## Results for crystals that contain tantalum: minimum direct gaps

For 15 crystals that contain tantalum, the minimum direct gaps were calculated with LAK in VASP. The results are given in the following table. The geometries were taken from an earlier relaxation with r2SCAN. It should be kept in mind that the mean atomic mass follows from the composition and was not calculated.

```
crystal     structure  mean atomic mass (u)  minimum direct gap (eV)
Ta2S5            C2/m                  74.6                     0.55
YTaO4            P2/c                  55.6                     5.13
YTaO4            P2_1                  55.6                     3.97
LuTaO4           P2/c                  70.0                     5.12
Ba2TaAsO6       Fm-3m                  62.7                     2.74
Li2Ta2CdO7     I4/mmm                  50.0                     3.13
TaVIr2O8         Cmm2                  62.0                     0.52
RbLaTa2O7      P4/mmm                  63.5                     3.22
Ta2O5              Cm                  63.1                     3.81
YScTaNbO8          P2                  44.6                     4.50
TaNbO5             Pm                  50.6                     2.98
Ta2O5            Pmmn                  63.1                     3.63
TaAlO4         I4_1md                  45.3                     3.39
K2TaNbO6          R3m                  44.8                     2.74
Sr2TaInO6        C2/m                  56.7                     4.93
```

Comparing mean atomic mass with minimum direct gap across the table does not reveal a consistent trend.